### Table of electronic permittivity, entropy at 298 K and c-axis lattice thermal conductivity at 300 K: crystals of space group R-3m

The table lists electronic permittivity, entropy at 298 K and c-axis lattice thermal conductivity at 300 K for 7 crystals of space group R-3m, calculated with PBEsol in VASP.

```
crystal   electronic relative permittivity  entropy at 298 K (J/(K·mol of atoms))  c-axis lattice thermal conductivity at 300 K (W/(m K))
YSc2InN4                              10.2                                  19.15                                                     6.6
YTlSe2                                 8.7                                  45.09                                                     1.3
NaSbN2                                 6.0                                  18.86                                                     5.0
Sr2BrN                                 5.1                                  35.56                                                     2.2
KYS2                                   5.0                                  31.69                                                     2.9
KYO2                                   3.6                                  23.89                                                     4.2
MgCN2                                  3.4                                  14.30                                                    26.4
```

- By and large, the crystals with the higher entropy at 298 K are those with the lower c-axis lattice thermal conductivity at 300 K.
- Against this tendency, the entropy at 298 K of YSc2InN4 exceeds that of NaSbN2 (19.15 J/(K·mol of atoms) against 18.86 J/(K·mol of atoms)), while its c-axis lattice thermal conductivity at 300 K is higher: 6.6 W/(m K) against 5.0 W/(m K).
- The entropy at 298 K is highest for YTlSe2, at 45.09 J/(K·mol of atoms), and lowest for MgCN2, at 14.30 J/(K·mol of atoms).